Films with (11-20) faces: computed maximum atomic spin moment and surface energy

For 6 films with (11-20) faces we compute the maximum atomic spin moment and surface energy with PBE in VASP. The table gives the values.

```
crystal           crystal structure   film  max. spin moment of an atom (μB)  surface energy (J/m²)
GdAgS2(11-20)                   R3m  6.6 Å                             6.786                    0.4
CoIr(11-20)                    R-3m  8.0 Å                             1.802                    2.6
MnB2(11-20)                  P6/mmm  7.5 Å                             2.417                    2.3
GdInN2(11-20)                  R-3m  5.2 Å                             6.759                    1.7
La2ScFeO6(11-20)              P-6m2  5.7 Å                             3.486                    0.6
MnCdTe2(11-20)                P-3m1  6.4 Å                             4.286                    0.3
```

Sorting by maximum atomic spin moment, we find that the surface energy mostly falls as the maximum atomic spin moment rises. A comparison of GdAgS2(11-20) and MnCdTe2(11-20) runs against this tendency. GdAgS2(11-20) has the larger maximum atomic spin moment of the two (6.786 μB against 4.286 μB), while its surface energy (0.4 J/m²) is higher than that of MnCdTe2(11-20) (0.3 J/m²). CoIr(11-20) gives the highest surface energy, 2.6 J/m². At the other end, MnCdTe2(11-20) gives 0.3 J/m².